### Calculated mean nearest-neighbour distance and formation energy of crystals that contain aluminium

The mean nearest-neighbour distance and formation energy reported here for 8 crystals that contain aluminium are calculated values. They were obtained with GPAW 26.7.0, using PBEsol.

| crystal | structure | mean nearest-neighbour distance (Å) | formation energy (eV/atom) |
|---|---|---|---|
| AlCuAg2 | Cm | 2.606 | -0.083 |
| AlGaInSb3 | Cm | 2.674 | -0.104 |
| Al2B4P5N | C222 | 1.913 | -0.159 |
| Al2GaSb2As | Imm2 | 2.532 | -0.189 |
| AlIn3SbP3 | R3m | 2.490 | -0.209 |
| AlNi4 | I4/m | 2.437 | -0.324 |
| SrAl2Ga2 | C2/m | 2.744 | -0.327 |
| NbAlOs2 | Heusler | 2.669 | -0.423 |

For the crystals in the table, the mean nearest-neighbour distance gives no clear indication of the formation energy. Of the crystals listed, AlCuAg2 has the highest formation energy (-0.083 eV/atom) and NbAlOs2 the lowest formation energy (-0.423 eV/atom).